This page gathers density and volume per atom for 15 crystals of space group Pc. None of these numbers are measured. They come from PET-MAD-S 1.6 calculations run in UPET. The mean atomic mass in the table is not a calculated result. It follows directly from the formula.

```
crystal       mean atomic mass (u)  density (g/cm³)  volume per atom (Å³)
SiGeO4                       27.45              3.0                 15.06
SnSiO4                       35.13              3.4                 17.28
GeSeS                        61.22              3.9                 26.16
MgZnSi2N4                    25.24              4.0                 10.45
ZrTiO4                       33.85              5.1                 10.97
ZnSe2C2                      49.47              5.2                 15.75
AlGaIn2As2N2                 63.03              5.5                 18.88
Cu3AsSe4                     72.68              5.6                 21.37
Zn2SiSnN4                    41.70              5.9                 11.83
WSnO5                        54.65              6.7                 13.56
SnPbTeSe                    133.12              6.7                 32.84
Nb2AsP                       72.93              7.2                 16.76
HfTiTe4                     122.79              7.4                 27.69
ZrWTe4                      130.91              7.8                 27.90
TaNbP2                       83.95              8.8                 15.86
```

The volume per atom ranges from 10.45 Å³ for MgZnSi2N4 up to 32.84 Å³ for SnPbTeSe. If you compare pairs of crystals, the one with the higher mean atomic mass mostly also has the larger volume per atom. The tendency does not hold for TaNbP2 and GeSeS. The mean atomic mass of TaNbP2 is 83.95 u and that of GeSeS is 61.22 u, but the volume per atom of TaNbP2 (15.86 Å³) is smaller than that of GeSeS (26.16 Å³). Crystals that contain tellurium (3 of them) have a mean volume per atom of 29.48 Å³, whereas the other crystals average 16.16 Å³.